### Band gap, elastic constant C33 and elastic constant C12 of crystals of space group R3m that contain selenium

The table lists band gap, elastic constant C33 and elastic constant C12 for 7 crystals of space group R3m that contain selenium. All values were calculated with rev-vdW-DF2 in VASP 6.6.1.

```
crystal  band gap (eV)  C33 (GPa)  C12 (GPa)
ReSeS            0.000      51.51        9.1
In2TeSe          0.000      30.58       17.4
Ga2TeSe          0.270      29.86       18.9
ScSbSe3          0.832      51.48       25.8
WSeS             0.917      47.35       46.1
WSe2             0.973      44.61       38.9
Al2TeSe          1.032      30.70       20.5
```

Crystals with a larger band gap mostly have a higher elastic constant C12 as well. Compare Al2TeSe with WSeS. Al2TeSe has the larger band gap, 1.032 eV against 0.917 eV, and still its elastic constant C12 of 20.5 GPa is lower than the 46.1 GPa of WSeS. Along the series Al2TeSe 1.032 eV, Ga2TeSe 0.270 eV, In2TeSe 0.000 eV, where one element moves down its group, the band gap falls at each step.